Below are the Poisson's ratio, elastic constant C13, transverse speed of sound and elastic constant C11 of 9 crystals of 5 elements, each obtained from a rigid-ion Morse calculation in LAMMPS.

| crystal | Poisson's ratio | C13 (GPa) | transverse speed of sound (km/s) | C11 (GPa) |
|---|---|---|---|---|
| Mg2Zn2GeSn3O12 (R3) | 0.31 | 83.3 | 3.34 | 305.8 |
| MgZn3Si2Sn2O12 (R3) | 0.31 | 66.5 | 3.43 | 324.6 |
| ZrSiGeSnO8 (I-4m2) | 0.35 | 128.5 | 3.67 | 402.6 |
| Mg2Zn2Ge3SnO12 (R3) | 0.31 | 86.5 | 3.71 | 350.1 |
| Mg3ZnSi2Sn2O12 (R3) | 0.31 | 70.8 | 3.75 | 325.4 |
| BaSr2TiSn2O9 (P-3m1) | 0.26 | 89.8 | 3.81 | 285.9 |
| Ba2SrZrTi2O9 (P-3m1) | 0.27 | 94.0 | 3.93 | 297.9 |
| Zn4SiGeSn2O12 (R3) | 0.29 | 134.8 | 3.94 | 365.7 |
| BaSrZrSnO6 (P4/mmm) | 0.26 | 85.1 | 3.96 | 335.3 |

Where the Poisson's ratio is higher, the transverse speed of sound is usually lower. ZrSiGeSnO8 runs against this: its Poisson's ratio is higher than that of Mg2Zn2GeSn3O12 (0.35 against 0.31), yet its transverse speed of sound is higher (3.67 km/s against 3.34 km/s). The 4 crystals that contain magnesium have a mean transverse speed of sound of 3.56 km/s, the others one of 3.86 km/s. For BaSrZrSnO6 the transverse speed of sound is 3.96 km/s, the highest transverse speed of sound listed. For Mg2Zn2GeSn3O12 it is 3.34 km/s, the lowest transverse speed of sound listed.